Calculated electron affinity, ionisation energy, band gap and surface energy for films that contain phosphorus

I ran PBE calculations in SIESTA on 16 films that contain phosphorus to get their electron affinity, ionisation energy, band gap and surface energy. The table gives the results.

| crystal | crystal structure | film | electron affinity (eV) | ionisation energy (eV) | band gap (eV) | surface energy (J/m²) |
|---|---|---|---|---|---|---|
| AlP(110) | zinc blende | 3.9 Å | 3.55 | 5.8 | 2.3 | 0.77 |
| GaAlP2(11-20) | P3m1 | 7.8 Å | 3.80 | 5.6 | 1.8 | 0.76 |
| Al3GaSb2P2(11-20) | R3m | 4.2 Å | 3.49 | 5.3 | 1.8 | 0.47 |
| Al6As5P(10-10) | P31m | 12.1 Å | 3.70 | 5.4 | 1.7 | 0.69 |
| Al2B2PN3(010) | Cm | 6.7 Å | 3.22 | 4.8 | 1.6 | 1.01 |
| Al4GaP5(100) | I-4m2 | 7.8 Å | 4.12 | 5.5 | 1.4 | 0.91 |
| Cd2PCl(11-20) | P3m1 | 6.4 Å | 3.94 | 5.2 | 1.3 | 0.26 |
| InBP2(11-20) | R3m | 3.7 Å | 4.01 | 5.2 | 1.2 | 0.16 |
| Ga5InAs3P3(10-10) | P31m | 18.1 Å | 3.78 | 4.8 | 1.1 | 0.51 |
| Al3B2P5(100) | Imm2 | 7.2 Å | 4.36 | 5.3 | 0.9 | 0.92 |
| In5As4P(100) | I-4m2 | 6.5 Å | 4.31 | 4.9 | 0.6 | 0.53 |
| Al4Sb2AsP(11-20) | R3m | 10.5 Å | 4.27 | 4.8 | 0.6 | 0.56 |
| AlB2SbP2(11-20) | P3m1 | 7.2 Å | 4.40 | 4.8 | 0.4 | 0.81 |
| YInP2(11-20) | R-3m | 8.0 Å | 3.73 | 4.1 | 0.3 | 0.83 |
| In3SbP2(100) | I-4m2 | 6.6 Å | 4.35 | 4.6 | 0.2 | 0.51 |
| Cs4PBr(11-20) | R-3m | 12.5 Å | 0.74 | 0.9 | 0.2 | 0.18 |

There is a tendency for the ionisation energy to be higher in crystals whose band gap is larger, but it does not hold for every pair. Al2B2PN3(010) does not fit this: its band gap is larger than that of Al3B2P5(100) (1.6 eV against 0.9 eV), yet its ionisation energy is lower (4.8 eV against 5.3 eV). Mean band gap: 1.4 eV over the 9 crystals that contain aluminium, 0.7 eV over the rest.